# Calculated volume per atom and density for crystals that contain indium

This table gives 19 crystals that contain indium with their volume per atom and density, calculated in CP2K with PBEsol. Mean atomic mass is taken from the formula alone.

```
crystal      structure  volume per atom (Å³)  mean atomic mass (u)  density (g/cm³)
La3InN           Pm-3m                26.644                 109.1             6.80
AlGaIn2O6           Cm                11.862                  42.2             5.91
Y2In8Co         P4/mmm                22.551                 105.0             7.73
Al2InN3           Imm2                12.106                  35.1             4.82
Li2InPd          F-43m                15.865                  58.8             6.15
InPdSn2          P-3m1                24.588                 114.7             7.74
Al2GaInSe6       P-3m1                23.971                  71.2             4.93
ZnIn2S4          I-42m                23.585                  60.5             4.26
ScInCdC2         P-4m2                17.091                  59.2             5.76
In2SeS          Pmn2_1                24.605                  85.2             5.75
Y2GaInO6         P-6m2                13.327                  45.8             5.71
AlGa2InO6           R3                10.231                  37.7             6.12
GaIn2As2P         Imm2                25.738                  80.0             5.16
InAgTeO           P3m1                22.502                  91.6             6.76
LiMg2Sc3In2      P-4m2                21.349                  52.5             4.08
In2O3            P-3m1                12.556                  55.5             7.34
Al5InAs6          Pmm2                24.239                  58.3             3.99
Ga2InN3           Imm2                12.848                  49.4             6.38
MnInCl3            R3m                24.308                  55.2             3.77
```

Volume per atom tends to be larger where mean atomic mass is higher. InAgTeO and MnInCl3 go against this: InAgTeO has the higher mean atomic mass (91.6 u against 55.2 u) but the smaller volume per atom (22.502 Å³ against 24.308 Å³). Similar mean atomic mass, different volume per atom: Li2InPd at 58.8 u and 15.865 Å³, Al5InAs6 at 58.3 u and 24.239 Å³. Mean volume per atom: 14.096 Å³ for the 5 crystals that contain oxygen, 21.392 Å³ for the others.